Calculations with SevenNet-l3i5, performed in SevenNet 0.13.0, provide the surface energy and mean nearest-neighbour distance of the 9 films with (001) faces gathered in the following table.

| crystal | crystal structure | film | surface energy (J/m²) | mean nearest-neighbour distance (Å) |
|---|---|---|---|---|
| MgTaNbO6(001) | P-42_1m | 9.2 Å | 1.75 | 1.8945 |
| TaNO(001) | C2/m | 12.8 Å | 1.09 | 1.9445 |
| ZrTa2C3(001) | Immm | 4.8 Å | 3.27 | 2.2188 |
| Sr2AgO4(001) | I4/mmm | 6.2 Å | 0.58 | 2.2507 |
| GaCo2As(001) | P2_1 | 4.7 Å | 0.92 | 2.3184 |
| FeGe(001) | P2_13 | 9.3 Å | 0.98 | 2.4075 |
| TaNi3(001) | Pmmn | 4.5 Å | 1.43 | 2.4683 |
| RbF(001) | rock salt | 17.2 Å | 0.16 | 2.8388 |
| AgBr(001) | rock salt | 14.6 Å | 0.10 | 2.8806 |

In terms of surface energy, the table spans from AgBr(001), at 0.10 J/m², up to ZrTa2C3(001), at 3.27 J/m². A higher surface energy generally goes along with a smaller mean nearest-neighbour distance in this set. Among the departures from this tendency is TaNi3(001). Its surface energy of 1.43 J/m² exceeds the 0.58 J/m² of Sr2AgO4(001), whereas its mean nearest-neighbour distance (2.4683 Å) is larger than the 2.2507 Å found for Sr2AgO4(001). If we separate the 4 crystals that contain tantalum from the rest, their mean surface energy is 1.89 J/m², against 0.55 J/m² for the others.